Here we look at 6 films that contain tellurium. For each one, the work function, surface energy and band gap were calculated with PBEsol, using GPAW 26.7.0.

| crystal | crystal structure | film | work function (eV) | surface energy (J/m²) | band gap (eV) |
|---|---|---|---|---|---|
| Ag6TeO6(11-20) | R-3 | 5.1 Å | 5.045 | 0.52 | 0.00 |
| GeTe(10-10) | NiAs type | 14.7 Å | 4.300 | 0.34 | 0.00 |
| Fe2TeSe(100) | Pmmn | 3.9 Å | 4.497 | 0.35 | 0.00 |
| PtTeSe(11-20) | P3m1 | 9.9 Å | 4.769 | 0.95 | 0.00 |
| In2BiTe3(10-10) | P-3m1 | 7.7 Å | 4.178 | 0.38 | 0.00 |
| PdPtTe2(11-20) | P-3m1 | 10.5 Å | 4.662 | 0.64 | 0.00 |

The surface energy and the work function tend to rise together in this table, although not without exception. Not every pair follows this. The work function of PtTeSe(11-20) (4.769 eV) is smaller than that of Ag6TeO6(11-20) (5.045 eV), even though PtTeSe(11-20) has a higher surface energy, 0.95 J/m² against 0.52 J/m². The highest surface energy in this table is that of PtTeSe(11-20), 0.95 J/m², while the lowest is that of GeTe(10-10), 0.34 J/m².